Table of Poisson's ratio, elastic constant C33, maximum zone-centre phonon frequency without LO shift and lattice parameter a for crystals of space group P3m1 that contain carbon

This table covers 13 crystals of space group P3m1 that contain carbon. For each crystal it gives the Poisson's ratio, elastic constant C33, maximum zone-centre phonon frequency without LO shift and lattice parameter a. The values come from calculations with r2SCAN, run in the unnamed plane-wave code.

```
crystal     Poisson's ratio  C33 (GPa)  max. phonon at Γ, no LO shift (cm⁻¹)  a (Å)
ZrHf2C2N              0.191      498.2                                 655.6   3.27
Hf2TiC2N              0.194      517.5                                 673.0   3.20
Hf2NbC2N              0.215      498.5                                 634.9   3.23
Hf2TaC2N              0.222      508.0                                 622.1   3.22
HfTa3Al2C2            0.223      330.8                                 654.0   3.11
Zr2TaC2N              0.224      475.9                                 592.4   3.25
Nb3Al2WC2             0.236      318.1                                 647.3   3.08
Hf2WCN2               0.242      764.7                                 701.4   3.02
TiAl2W3C2             0.253      345.1                                 691.6   3.00
TaWC                  0.258      554.1                                 661.2   3.09
HfWC                  0.279      494.4                                 644.3   3.11
TiWC                  0.282      498.9                                 677.3   3.00
ZrWC                  0.302      450.8                                 614.9   3.14
```

The table shows a tendency. The lattice parameter a mostly falls as the Poisson's ratio grows. ZrWC and Hf2WCN2 form an exception. ZrWC has the higher Poisson's ratio of the two, with 0.302 against 0.242. Its lattice parameter a, however, is larger, with 3.14 Å against 3.02 Å. Going down the group in TiWC 0.282, ZrWC 0.302, HfWC 0.279, the Poisson's ratio neither rises nor falls all the way. ZrWC has the highest Poisson's ratio in the table, at 0.302. ZrHf2C2N has the lowest, at 0.191. The 7 crystals that contain tungsten have a mean Poisson's ratio of 0.265. The remaining crystals have a mean of 0.211.